## Crystals of space group C222 that contain germanium compared by maximum lasting d-shell moment and quasiparticle mass enhancement

This table collects 6 crystals of space group C222 that contain germanium together with their maximum lasting d-shell moment and quasiparticle mass enhancement. The values come from calculations with PBEsol+DMFT, run in w2dynamics 1.1.5 on the bands of Quantum ESPRESSO 7.5. Keep in mind that the structures were first relaxed with r2SCAN, and only then were the values calculated with another method. The DMFT results are for the paramagnetic state at 600 K. You do not need a calculation for the mean atomic mass: it comes straight from the formula.

\begin{tabular}{lrrr}
\hline
crystal & mean atomic mass (u) & max. lasting moment of a d shell (μB) & mass enhancement \\
\hline
Ti2TaSi4Ge2 & 59.36 & 0.054 & 1.072 \\
TaNb2Ge6 & 89.17 & 0.083 & 1.050 \\
Ti2NbSi4Ge2 & 49.58 & 0.066 & 1.090 \\
Ti2VSi4Ge2 & 44.92 & 0.133 & 1.139 \\
TaV2Ge6 & 79.85 & 0.310 & 1.236 \\
Ti2MoSi4Ge2 & 49.92 & 0.087 & 1.095 \\
\hline
\end{tabular}

Crystals with a larger quasiparticle mass enhancement mostly have a larger maximum lasting d-shell moment as well. Here is one case that does not fit: the quasiparticle mass enhancement is 1.072 for Ti2TaSi4Ge2 and 1.050 for TaNb2Ge6, while the maximum lasting d-shell moment is 0.054 μB for Ti2TaSi4Ge2 and 0.083 μB for TaNb2Ge6, so Ti2TaSi4Ge2 has the smaller maximum lasting d-shell moment of the two.